**Crystals of the ReO3 type: elastic constant C44, lattice parameter a, elastic constant C11 and shear modulus**

Calculations with PET-OMat-S in UPET 0.3.1 gave the elastic constant C44, lattice parameter a, elastic constant C11 and shear modulus shown here for 8 crystals of the ReO3 type.

| crystal | C44 (GPa) | a (Å) | C11 (GPa) | shear modulus (GPa) |
|---|---|---|---|---|
| YBr3 | 6.80 | 5.585 | 74.8 | 14 |
| YH3 | 5.15 | 4.258 | 101.0 | 15 |
| YCl3 | 7.26 | 5.280 | 95.5 | 17 |
| YF3 | 9.44 | 4.374 | 191.6 | 28 |
| MoO3 | 66.66 | 3.815 | 504.6 | 113 |
| OsO3 | 69.38 | 3.772 | 563.0 | 120 |
| ReO3 | 65.61 | 3.791 | 591.0 | 120 |
| WO3 | 68.33 | 3.857 | 590.0 | 125 |

The table shows a tendency for the elastic constant C11 to be lower in crystals whose lattice parameter a is larger. The tendency does not hold in every case. Compare YF3 and YH3: the former has the larger lattice parameter a (4.374 Å against 4.258 Å), but its elastic constant C11 is higher (191.6 GPa against 101.0 GPa).